This entry collects calculated values of the formation energy, band gap and density for 10 crystals that contain zinc. All calculations were carried out in VASP at the PBEsol level.

| crystal | structure | formation energy (eV/atom) | band gap (eV) | density (g/cm³) |
|---|---|---|---|---|
| Zr10ZnCdPb6 | P-31m | −0.370 | 0.0 | 9.89 |
| MgZnCd2Se4 | R3m | −0.733 | 0.9 | 4.99 |
| ZnSnAs2 | R3m | −0.116 | 0.0 | 5.54 |
| Zn3AlRh4 | Im-3m | −0.571 | 0.0 | 10.03 |
| MgV2ZnO6 | Amm2 | −2.322 | 0.8 | 3.44 |
| Y4MgZnS8 | F-43m | −1.811 | 1.0 | 3.54 |
| Zn3Hg3TeSe5 | P31m | −0.372 | 0.0 | 6.90 |
| Mg2ZnHgO4 | P4mm | −1.705 | 0.0 | 6.96 |
| ZnTe | Cmcm | −0.140 | 0.0 | 7.00 |
| Zn2Be3Cd2Se7 | R3m | −0.609 | 1.2 | 5.16 |

The density ranges from 3.44 g/cm³ for MgV2ZnO6 to 10.03 g/cm³ for Zn3AlRh4. The density and the band gap tend to move in opposite directions: where the density is higher, the band gap is mostly smaller. The tendency does not hold for Zn2Be3Cd2Se7 and MgV2ZnO6. With a density of 5.16 g/cm³, Zn2Be3Cd2Se7 exceeds MgV2ZnO6 (3.44 g/cm³) in this respect, but its band gap of 1.2 eV is larger than that of MgV2ZnO6, which is 0.8 eV. Averaged over the 4 crystals that contain magnesium, the density is 4.73 g/cm³. For the others it is 7.42 g/cm³.